**Calculated lattice parameter a, band gap and formation energy of crystals of space group P-3m1**

This page gathers lattice parameter a, band gap and formation energy for 7 crystals of space group P-3m1. None of these numbers are measured. They come from GAM calculations run in VASP. We list the mean atomic mass for reference. It is obtained from the formula alone.

| crystal | a (Å) | band gap (eV) | mean atomic mass (u) | formation energy (eV/atom) |
|---|---|---|---|---|
| Y2O3 | 3.675 | 4.19 | 45.2 | -3.079 |
| SrCa2S3 | 4.143 | 2.70 | 44.0 | -1.820 |
| SrCa2Se3 | 4.352 | 2.26 | 67.4 | -1.637 |
| SrCa2Te3 | 4.676 | 1.76 | 91.8 | -1.278 |
| Sc2Ga3InN6 | 3.173 | 1.39 | 41.5 | -0.134 |
| Sc2Al3InN6 | 3.077 | 1.12 | 30.8 | -0.392 |
| Y3Sc2InN6 | 3.389 | 0.47 | 46.3 | -0.829 |

Crystals with a higher mean atomic mass tend to have a larger lattice parameter a as well, though not in every case. The tendency does not hold for Y3Sc2InN6 and SrCa2S3. The mean atomic mass of Y3Sc2InN6 is 46.3 u and that of SrCa2S3 is 44.0 u, but the lattice parameter a of Y3Sc2InN6 (3.389 Å) is smaller than that of SrCa2S3 (4.143 Å). The series SrCa2S3 4.143 Å, SrCa2Se3 4.352 Å, SrCa2Te3 4.676 Å shows a steady rise in lattice parameter a as one element moves down its group. The largest lattice parameter a in the table belongs to SrCa2Te3 (4.676 Å). The smallest lattice parameter a belongs to Sc2Al3InN6 (3.077 Å). These results say nothing about whether each crystal can be made. A few of them exist only on paper.